**Table of elastic constant C33 and density for crystals that contain tellurium**

The values below are elastic constant C33 and density of 14 crystals that contain tellurium, computed with PBEsol as implemented in the unnamed plane-wave code.

```
crystal      structure  C33 (GPa)  density (g/cm³)
Zn6TeSeS4         P3m1        131            4.773
ThGeTe          I4/mmm        124            9.115
ThTeO           P4/nmm        116            9.893
ZnAlSbTe           R3m         98            4.967
Cd6TeSe5          P3m1         77            5.693
Cu2HgSiTe4       I-42m         73            6.586
Mg4Zn3CdTe8        R3m         71            4.722
CdTe               R3m         70            5.832
AgInTe2          P-4m2         56            6.010
Na2Ag2TeSe      P4/nmm         56            5.633
AgInTe2          I-42d         56            6.012
MgGa2Te4           I-4         45            5.088
Ga2HgTe4         I-42m         41            6.506
Li3BiTe3           R3c         29            5.323
```

Of all entries, ThTeO has the highest density, 9.893 g/cm³, and Mg4Zn3CdTe8 the lowest, 4.722 g/cm³. Sorting by elastic constant C33 gives no clear order in density. A mean density of 4.821 g/cm³ holds for the 3 crystals that contain zinc, and a mean of 6.517 g/cm³ for all others.